Listed below are 11 crystals that contain gallium with their mean nearest-neighbour distance and density, as computed with SevenNet-l3i5 in SevenNet. Values of the mean atomic mass were not calculated but follow from the composition stated in the formula.

| crystal | mean atomic mass (u) | mean nearest-neighbour distance (Å) | density (g/cm³) |
|---|---|---|---|
| AlGaTeO6 (P-42_1m) | 35.59 | 1.93 | 5.71 |
| AlGaHg2O4 (P-3m1) | 70.24 | 2.09 | 8.91 |
| YAlGa (Cmcm) | 61.87 | 2.83 | 4.91 |
| YSc2GaN4 (R-3m) | 38.07 | 2.27 | 5.27 |
| AlGa3Ag4S8 (C2) | 57.76 | 2.37 | 4.35 |
| Lu6AlGaO12 (R-3) | 66.93 | 2.05 | 8.76 |
| GaInAsP (I2_12_12_1) | 72.61 | 2.48 | 4.81 |
| AlGa4N5 (I-4m2) | 37.59 | 1.95 | 5.42 |
| AlGa2Sb3 (I-4m2) | 88.62 | 2.68 | 4.95 |
| GaInAs2 (P3m1) | 83.60 | 2.56 | 5.18 |
| Al3Ga5N8 (Cm) | 33.85 | 1.93 | 4.97 |

Crystals with a larger mean nearest-neighbour distance generally have a higher mean atomic mass as well. Contrary to this tendency, the mean atomic mass of YAlGa (61.87 u) is lower than that of GaInAsP (72.61 u), even though the mean nearest-neighbour distance of YAlGa (2.83 Å) is larger than that of GaInAsP (2.48 Å). In addition, YSc2GaN4 has a larger mean nearest-neighbour distance than Lu6AlGaO12 (2.27 Å and 2.05 Å, respectively) but a lower mean atomic mass (38.07 u and 66.93 u, respectively), which constitutes a further exception.